Change in volume per atom, distance to the site's neighbours and substitution energy of selected point defects in crystals that contain ruthenium

The change in volume per atom, distance to the site's neighbours and substitution energy of 6 point defects in crystals that contain ruthenium were calculated with PBE, using CP2K, and are collected in the table.

```
crystal  crystal structure                      defect  change in volume (%)  mean distance to neighbours (Å)  substitution energy (eV)
RuO2              P4_2/mnm  Al-doped, cell of 24 atoms                -1.672                           1.9247                     -4.22
RuBiO3                 R3c  Cd-doped, cell of 30 atoms                -0.557                           2.5314                     -0.39
RuAs2                 Pnnm  Si-doped, cell of 24 atoms                -0.421                           2.4676                      0.70
RuTe2                 Pa-3  Bi-doped, cell of 24 atoms                 0.804                           2.8046                      1.13
PdRuSi4               R-3m  Ge-doped, cell of 24 atoms                 1.019                           2.7385                      0.39
Al2Ru                 Fddd  Hg-doped, cell of 24 atoms                 2.357                           2.7456                      2.74
```

There is a general tendency for the substitution energy to increase with the distance to the site's neighbours. Cd-doped RuBiO3 and Si-doped RuAs2 go against this: Cd-doped RuBiO3 has the larger distance to the site's neighbours (2.5314 Å against 2.4676 Å), yet its substitution energy is lower (-0.39 eV against 0.70 eV).